The table lists density, minimum direct gap and formation energy for 11 crystals of space group Amm2, calculated with PBE in the unnamed plane-wave code. The mean atomic mass is not a calculated result. It follows from the formula.

| crystal | density (g/cm³) | minimum direct gap (eV) | formation energy (eV/atom) | mean atomic mass (u) |
|---|---|---|---|---|
| ZnBe3O4 | 3.8 | 3.57 | -2.2861 | 19.6 |
| ZrGa2WO8 | 4.0 | 3.26 | -2.1296 | 45.2 |
| Ta2NbAsO10 | 5.0 | 3.20 | -2.2903 | 49.3 |
| TaNb2VO10 | 4.1 | 1.97 | -2.5559 | 41.3 |
| CaTi2PbSO5 | 5.0 | 1.86 | -2.4548 | 45.5 |
| Al2In2AsP3 | 3.9 | 1.22 | -0.4004 | 56.4 |
| SnAs2H5CI3 | 3.1 | 1.11 | 0.1812 | 55.5 |
| Ga3InP4 | 4.2 | 0.89 | -0.3595 | 56.0 |
| Na12CuAgHg2O8 | 3.6 | 0.62 | -0.9970 | 40.7 |
| Si5Ge | 2.8 | 0.58 | 0.0207 | 35.5 |
| SiGe | 3.8 | 0.57 | 0.0234 | 50.4 |

Of all entries, ZnBe3O4 has the largest minimum direct gap (3.57 eV) and SiGe the smallest (0.57 eV). Crystals with a larger minimum direct gap mostly have a lower formation energy. ZnBe3O4 and TaNb2VO10 break the pattern. The minimum direct gap of ZnBe3O4 is larger (3.57 eV against 1.97 eV), but its formation energy is higher (-2.2861 eV/atom against -2.5559 eV/atom). The 6 crystals that contain oxygen have a mean minimum direct gap of 2.41 eV. The others average 0.87 eV.